This table holds the defect formation energy and density of states near the Fermi level for 15 carbon vacancies. None of it is measured: the numbers were computed with PBE, using GPAW 26.7.0.

| crystal | crystal structure | defect | defect formation energy (eV) | DOS within 0.4 eV of the Fermi level (states/eV per atom) |
|---|---|---|---|---|
| Ta3NbC4 | P4/mmm | C vacancy (next to 6 Ta), cell of 31 atoms | 0.71 | 0.346 |
| YNbC2 | R-3m | C vacancy, cell of 27 atoms | 0.11 | 0.272 |
| Zr3NbC4 | R-3m | C vacancy (next to 3 Nb and 3 Zr), cell of 31 atoms | 0.99 | 0.263 |
| NbCrC2 | R-3m | C vacancy, cell of 27 atoms | -0.59 | 0.572 |
| NbSiC2 | P6_3mc | C vacancy (next to 3 Nb and 1 Si), cell of 31 atoms | 0.72 | 0.393 |
| ZrHf3CN3 | I4mm | C vacancy, cell of 31 atoms | 1.98 | 0.310 |
| Nb2GaC | P6_3/mmc | C vacancy, cell of 31 atoms | 2.64 | 0.484 |
| W2C | Pbcn | C vacancy, cell of 23 atoms | 0.35 | 0.498 |
| Ca2Si3C | R32 | C vacancy, cell of 23 atoms | -0.90 | 0.292 |
| Hf2Al4C5 | R-3m | C vacancy (next to 6 Hf), cell of 32 atoms | 1.50 | 0.164 |
| Zr4MoC5 | R-3m | C vacancy (site 3 of 3), cell of 29 atoms | -0.70 | 0.242 |
| Ti8C5 | R-3m | C vacancy (site 1 of 3), cell of 25 atoms | 0.75 | 0.635 |
| Ge3C | R3m | C vacancy, cell of 27 atoms | -0.78 | 0.189 |
| Si3GeSnC3 | Pmm2 | C vacancy (3-fold site), cell of 31 atoms | 1.71 | 0.174 |
| HfNb2VC4 | R3m | C vacancy (next to 3 Hf and 3 Nb), cell of 31 atoms | 0.91 | 0.415 |

The highest density of states near the Fermi level belongs to the C vacancy in Ti8C5, with 0.635 states/eV per atom, and the lowest density of states near the Fermi level to the C vacancy in Hf2Al4C5, with 0.164 states/eV per atom. Plotting the defect formation energy against the density of states near the Fermi level for this set gives no clear pattern. Defects are neutral throughout, and each energy is for atoms exchanged with the pure elements.